The table that follows gathers 9 silver-doped crystals together with their distance to the site's neighbours, substitution energy and change in volume per atom. The values are not measured but calculated, with PET-OMat-S as implemented in UPET 0.3.1.

```
crystal	crystal structure	defect	mean distance to neighbours (Å)	substitution energy (eV)	change in volume (%)
Li	bcc	Ag-doped, cell of 54 atoms	2.809	-0.6	-1.49
Au3Pt5	I4/mmm	Ag-doped, cell of 32 atoms	2.846	-0.2	-0.10
ZnCd2HgSe4	Cm	Ag-doped, cell of 32 atoms	2.667	0.4	-0.69
Cu	fcc	Ag-doped, cell of 27 atoms	2.614	0.5	2.01
Cu3AsS4	P-43m	Ag-doped, cell of 32 atoms	2.491	0.5	1.79
MnGa2Se4	I-4	Ag-doped, cell of 35 atoms	2.661	0.7	0.44
CdSnPb4Te6	P-3m1	Ag-doped, cell of 36 atoms	3.102	0.9	-1.72
SrMg2Sb2	P-3m1	Ag-doped, cell of 30 atoms	2.933	1.1	-0.51
AlPt	P2_13	Ag-doped, cell of 32 atoms	2.704	1.7	0.71
```

The distance to the site's neighbours ranges from 2.491 Å for Ag-doped Cu3AsS4 to 3.102 Å for Ag-doped CdSnPb4Te6. I find that change in volume per atom and distance to the site's neighbours tend to move in opposite directions: where the change in volume per atom is larger, the distance to the site's neighbours is usually smaller.

I note an exception in Ag-doped Au3Pt5 and Ag-doped ZnCd2HgSe4. Although Ag-doped Au3Pt5 has a larger change in volume per atom (-0.10 %) than Ag-doped ZnCd2HgSe4 (-0.69 %), its distance to the site's neighbours of 2.846 Å is larger than the 2.667 Å found for Ag-doped ZnCd2HgSe4. I find another exception in Ag-doped SrMg2Sb2 and Ag-doped Li. With a change in volume per atom of -0.51 %, Ag-doped SrMg2Sb2 exceeds Ag-doped Li (-1.49 %), but the distance to the site's neighbours of Ag-doped SrMg2Sb2, 2.933 Å, is larger than the 2.809 Å found for Ag-doped Li.

Each defect is taken as neutral, and atoms are exchanged with the pure elements when computing its energy.